We calculated the mean nearest-neighbour distance and elastic constant C44 of 9 crystals with the Heusler structure that contain nickel with PBEsol, using Quantum ESPRESSO 7.5, and collect the results here.

| crystal | mean nearest-neighbour distance (Å) | C44 (GPa) |
|---|---|---|
| LiNi2Si | 2.37 | 126.13 |
| LiNi2Ge | 2.42 | 112.59 |
| TiAlNi2 | 2.52 | 106.32 |
| LiNi2Sn | 2.56 | 79.16 |
| FeNi2Sb | 2.57 | 75.33 |
| TaInNi2 | 2.64 | 98.77 |
| MgNi2Sb | 2.64 | 75.00 |
| TaNi2Pb | 2.68 | 65.69 |
| HfNi2Sn | 2.68 | 82.52 |

Crystals with a higher elastic constant C44 mostly have a smaller mean nearest-neighbour distance, though the trend is not strict. Compare TaInNi2 and LiNi2Sn. The elastic constant C44 is higher for TaInNi2 (98.77 GPa against 79.16 GPa), but the mean nearest-neighbour distance of TaInNi2 is larger (2.64 Å against 2.56 Å), contrary to the trend. Comparing HfNi2Sn with FeNi2Sb gives a further exception. The elastic constant C44 is higher for HfNi2Sn (82.52 GPa against 75.33 GPa), but the mean nearest-neighbour distance of HfNi2Sn is larger (2.68 Å against 2.57 Å).